The table below covers 17 point defects in crystals that contain nickel. For each one it gives the outward shift of the neighbours, density of states near the Fermi level and defect formation energy as I computed them with r2SCAN in the unnamed plane-wave code.

```
crystal      crystal structure                                                      defect  mean outward shift of neighbours (Å)  DOS within 0.4 eV of the Fermi level (states/eV per atom)  defect formation energy (eV)
LiNiP2O7                    C2                                 P vacancy, cell of 32 atoms                                  -0.1                                                       0.21                          10.8
Co4NiSi10                 C2/m                  Si vacancy (site 3 of 5), cell of 44 atoms                                  -0.1                                                       0.30                           2.3
Co2NiSi6                  Immm                  Si vacancy (4-fold site), cell of 35 atoms                                  -0.1                                                       0.28                           2.3
Mg3HfNi8                   R3m                  Ni vacancy (site 1 of 4), cell of 35 atoms                                  -0.1                                                       0.84                           1.8
FeNi6Pt                  Fm-3m                                Pt vacancy, cell of 31 atoms                                   0.0                                                       0.85                           2.5
ZrZn3Ni2                P6/mmm                         Ni-on-Zn antisite, cell of 36 atoms                                   0.0                                                       0.58                           0.3
NiPtSi2                     Pm  Si vacancy (next to 2 Ni, 4 Pt and 4 Si), cell of 23 atoms                                   0.0                                                       0.21                           0.6
NiSb                 NiAs type                                Ni vacancy, cell of 47 atoms                                   0.0                                                       0.51                           0.1
KNi2Se2                 I4/mmm                                 K vacancy, cell of 24 atoms                                   0.0                                                       1.08                           1.9
CaNi3O4                  Pm-3n                                 O vacancy, cell of 31 atoms                                   0.0                                                       0.38                           4.5
Co2Ni2Si7Ge               Fmm2                  Si vacancy (site 3 of 5), cell of 23 atoms                                   0.0                                                       0.28                           2.2
NiB                       Cmcm                                Ni vacancy, cell of 23 atoms                                   0.0                                                       0.30                           1.2
HfNi2Si2                I4/mmm                                Hf vacancy, cell of 24 atoms                                   0.0                                                       0.57                           3.9
Hf2Ni2Si3                 Cmcm                  Si vacancy (6-fold site), cell of 27 atoms                                   0.0                                                       0.42                           3.3
Ti2NiPtSi2              Pmn2_1          Pt-on-Ti antisite (11-fold site), cell of 24 atoms                                   0.0                                                       0.55                           1.7
Al2NiPt                 I4/mmm                         Pt-on-Ni antisite, cell of 32 atoms                                   0.0                                                       0.38                          -0.5
NiPdSi2                 Pmn2_1                         Pd-on-Ni antisite, cell of 32 atoms                                   0.1                                                       0.27                          -0.2
```

The 3 crystals that contain cobalt have a mean density of states near the Fermi level of 0.29 states/eV per atom, the others one of 0.51 states/eV per atom. The outward shift of the neighbours tells you little about the density of states near the Fermi level in this table. I don't see a consistent pattern. The defects are neutral, and their energies refer to atoms exchanged with the pure elements.